**Distance to the site's neighbours, change in volume per atom and substitution energy of point defects in crystals that contain oxygen**

Calculated with AM05 in SIESTA: distance to the site's neighbours, change in volume per atom and substitution energy for 10 point defects in crystals that contain oxygen.

| crystal | crystal structure | defect | mean distance to neighbours (Å) | change in volume (%) | substitution energy (eV) |
|---|---|---|---|---|---|
| ZnO | zinc blende | Pd-doped, cell of 32 atoms | 2.15 | 1.43 | 4.353 |
| Sr2CuO4 | I4/mmm | N-doped, cell of 35 atoms | 1.83 | 0.88 | 4.159 |
| Cu2O | Pn-3m | N-doped, cell of 24 atoms | 1.79 | -0.76 | 2.120 |
| Ba3Nb2O8 | R-3m | Hf-doped, cell of 26 atoms | 1.93 | 1.00 | 1.712 |
| LiAg3O2 | Ibam | Zn-doped, cell of 24 atoms | 2.01 | 2.13 | 1.632 |
| BaNbO3 | P6_3/mmc | La-doped, cell of 30 atoms | 2.91 | -0.92 | 0.379 |
| RhBO3 | R-3c | Ru-doped, cell of 40 atoms | 2.02 | 0.19 | 0.109 |
| MgZn2CdO4 | Pmm2 | In-doped, −3% biaxial strain in the (100) plane, cell of 32 atoms | 2.09 | 0.60 | -0.368 |
| WO3 | P4/ncc | Ta-doped, cell of 32 atoms | 1.98 | 3.65 | -0.637 |
| ZnBeO2 | I-42d | Al-doped, cell of 32 atoms | 1.84 | 0.85 | -0.795 |

Substitution energy is highest for Pd-doped ZnO (4.353 eV) and lowest for Al-doped ZnBeO2 (-0.795 eV). Here distance to the site's neighbours says little about substitution energy. For Zn-doped LiAg3O2 and Ta-doped WO3, distance to the site's neighbours nearly matches (2.01 Å vs 1.98 Å), but substitution energy does not (1.632 eV vs -0.637 eV). All defects are neutral, with energies referred to atoms exchanged with the pure elements.